Below are the calculated volume per atom, formation energy and bulk modulus of 10 crystals of space group P4/mmm. The calculations used r2SCAN as implemented in the unnamed code.

| crystal | volume per atom (Å³) | formation energy (eV/atom) | bulk modulus (GPa) |
|---|---|---|---|
| TiNbN2 | 10.2 | -1.5267 | 311 |
| MgTiCo6C2 | 10.4 | -0.0584 | 236 |
| Y2Sc5InN8 | 12.4 | -1.7812 | 195 |
| ZrHfC2 | 12.8 | -1.0997 | 238 |
| CoRuMo2 | 13.6 | 0.1462 | 284 |
| NbCu2Ir | 14.0 | -0.0491 | 208 |
| TaAl2Ru3 | 14.2 | -0.7465 | 237 |
| TaAl5CuW | 14.9 | -0.1852 | 156 |
| TaAl2Rh | 15.1 | -0.5132 | 184 |
| AlIn | 21.3 | 0.2006 | 54 |

Among these crystals, AlIn has the largest volume per atom, 21.3 Å³, and TiNbN2 has the smallest, 10.2 Å³. As a rule, though not without exceptions, the volume per atom is smaller for crystals whose bulk modulus is higher.

The comparison of CoRuMo2 with MgTiCo6C2 runs against the tendency: the bulk modulus of CoRuMo2 is higher (284 GPa against 236 GPa), whereas its volume per atom is larger (13.6 Å³ against 10.4 Å³). The 4 crystals that contain aluminium have a mean volume per atom of 16.4 Å³, compared with 12.2 Å³ for the others.